Each of the 12 single layers that contain oxygen in the table has its energy above the bulk, minimum direct gap and electron affinity listed, as calculated with rev-vdW-DF2 in Quantum ESPRESSO 7.5.

```
crystal    energy above the bulk (J/m²)  minimum direct gap (eV)  electron affinity (eV)
B2O3                                0.3                      6.0                   1.917
WMoBr4O4                            0.1                      1.0                   6.005
SnPHO3                              0.3                      4.1                   2.275
WBr2O2                              0.1                      0.8                   6.266
Hg2MoO4                             0.5                      2.3                   4.972
MgH2O2                              0.5                      3.0                   1.717
ZnPtO2                              0.5                      1.3                   5.180
NiPtO4                              0.3                      0.6                   6.939
ScHO2                               0.8                      3.7                   1.683
SnPbCl2O2                           0.2                      2.5                   5.063
MoSnO5                              0.4                      2.9                   5.952
Pb3SO6                              0.6                      2.9                   3.435
```

Of all entries, NiPtO4 has the largest electron affinity (6.939 eV) and ScHO2 the smallest electron affinity (1.683 eV). Crystals with a larger minimum direct gap mostly have a smaller electron affinity.

MoSnO5 and Hg2MoO4 go against this. The minimum direct gap is 2.9 eV for MoSnO5 and 2.3 eV for Hg2MoO4, while the electron affinity is 5.952 eV for MoSnO5 and 4.972 eV for Hg2MoO4, so MoSnO5 has the larger electron affinity despite its larger minimum direct gap. The 3 crystals that contain hydrogen have a mean electron affinity of 1.892 eV. The others average 5.081 eV.